The table below lists the band gap and formation energy of 11 crystals of space group Cm that contain oxygen, calculated with PBE in SIESTA. The mean atomic mass needs no calculation of this kind, since it is fixed by the formula of each crystal.

```
crystal      band gap (eV)  formation energy (eV/atom)  mean atomic mass (u)
Zn5FeO6                0.0                      -1.409                 39.89
ZrSn2Pb3O9             2.4                      -1.714                 72.95
ZnCdNi2O4              0.0                      -0.833                 44.90
TiV3O8                 0.0                      -2.682                 27.39
NaLi2C3N3O3            4.7                      -0.976                 13.58
TaAl2SbO8              2.1                      -2.371                 40.39
Mg5CdO6                2.1                      -2.463                 27.49
Ca2ZnCdO4              1.6                      -2.103                 40.24
LuY3O6                 4.2                      -3.665                 53.77
ZnCoO2                 0.0                      -1.050                 39.08
ZrHfSnPb3O9            2.8                      -2.141                 76.93
```

Whatever the mean atomic mass, the band gap varies without any evident dependence on it in this set.